The table lists outward shift of the neighbours, maximum shift of a host atom and density of states near the Fermi level for 7 point defects in crystals that contain niobium, calculated with r2SCAN in the unnamed code.

```
crystal    crystal structure                                      defect  mean outward shift of neighbours (Å)  max. shift of a host atom (Å)  DOS within 0.4 eV of the Fermi level (states/eV per atom)
NbS2                       –          S vacancy, sheet, cell of 35 atoms                                  0.27                          0.674                                                       0.51
Ti2NbVO8                Cmm2  Ti vacancy (site 1 of 2), cell of 23 atoms                                  0.18                          0.310                                                       0.00
Zr2NbMoN4               Pmm2                Mo vacancy, cell of 31 atoms                                  0.15                          0.192                                                       0.39
Ta3Nb2C5                R-3m  Ta vacancy (site 1 of 2), cell of 39 atoms                                  0.05                          0.113                                                       0.29
TaNb3N4                 Imm2  Nb vacancy (site 2 of 2), cell of 31 atoms                                  0.04                          0.077                                                       0.23
TiNbCN                  C2/m           N-on-C antisite, cell of 32 atoms                                  0.02                          0.034                                                       0.34
Nb6AlGa                 Pm-3         Al-on-Ga antisite, cell of 32 atoms                                  0.00                          0.003                                                       1.18
```

The S vacancy in NbS2 has the largest outward shift of the neighbours in the table, 0.27 Å, and the Al-on-Ga antisite in Nb6AlGa the smallest, 0.00 Å. Every crystal holds the same rank in outward shift of the neighbours as in maximum shift of a host atom.